Crystals that contain magnesium, calculated minimum direct gaps

The following minimum direct gaps of 16 crystals that contain magnesium come from calculations I ran in SIESTA 5.4.2 with PBE+D3. I took the structures from an earlier relaxation at the PBEsol level. The mean atomic mass column comes from the formula alone, not from the calculations.

```
crystal            minimum direct gap (eV)  mean atomic mass (u)
MgZn3SeS3 (Cm)                        2.27                    49
Mg4CdO5 (Immm)                        2.82                    29
Mg2SiSnN4 (I-4)                       2.60                    31
Mg3Al2O6 (R3m)                        3.70                    20
Mg2ZnCdO4 (P-4m2)                     1.47                    36
MgGa4CdO8 (F-43m)                     2.38                    39
MgGeN2 (Pna2_1)                       2.82                    31
MgSnO3 (R32)                          2.36                    38
Mg5Zn3O8 (R3m)                        2.59                    28
MgZn5O6 (P3m1)                        1.25                    37
MgSiO3 (C2/c)                         4.86                    20
Lu2MgS4 (I-42d)                       2.32                    72
MgCdTeS (P3m1)                        0.78                    74
MgGeN2 (P3m1)                         0.19                    31
MgZnO2 (P4/mmm)                       2.93                    30
Mg5SeS4 (R3m)                         2.84                    33
```

MgSiO3 has the largest minimum direct gap in the table, at 4.86 eV, and MgGeN2 (P3m1) the smallest, at 0.19 eV. On the whole, the minimum direct gap falls as the mean atomic mass rises, though not for every pair.

MgGa4CdO8 goes against this. Its mean atomic mass is higher than that of MgGeN2 (P3m1) (39 u against 31 u), yet its minimum direct gap is larger (2.38 eV against 0.19 eV). There is a further exception in my results. For Mg5SeS4 I obtain a mean atomic mass of 33 u and a minimum direct gap of 2.84 eV, whereas for Mg5Zn3O8 the values are 28 u and 2.59 eV. So Mg5SeS4 has the higher mean atomic mass, yet its minimum direct gap is larger than that of Mg5Zn3O8. Some of these crystals exist only on paper, and calculations of this kind do not show which of them can be made.